This page gives calculated elastic constant C44, volume per atom and density for 8 crystals with the zinc-blende structure. The calculations were done in SIESTA at the optB88-vdW level.

| crystal | C44 (GPa) | volume per atom (Å³) | density (g/cm³) |
|---|---|---|---|
| AlN | 179 | 10.8 | 3.16 |
| CdO | 30 | 16.8 | 6.34 |
| CdS | 24 | 26.1 | 4.60 |
| InP | 40 | 26.9 | 4.51 |
| CdSe | 21 | 29.6 | 5.36 |
| InAs | 31 | 30.0 | 5.26 |
| AlSb | 37 | 30.6 | 4.03 |
| CdTe | 18 | 36.1 | 5.52 |

AlN comes out with the highest elastic constant C44, at 179 GPa, while CdTe has the lowest elastic constant C44, at 18 GPa. There is a rough trend that the density is lower where the elastic constant C44 is higher. CdO and CdSe do not follow this. The elastic constant C44 of CdO is higher (30 GPa versus 21 GPa), but its density of 6.34 g/cm³ is higher than the 5.36 g/cm³ of CdSe. The mean elastic constant C44 is 23 GPa for the 4 crystals that contain cadmium and 72 GPa for all other crystals in the table. In the series CdO 30 GPa, CdS 24 GPa, CdSe 21 GPa, CdTe 18 GPa, only one element changes, moving down a group, and the elastic constant C44 goes down every time.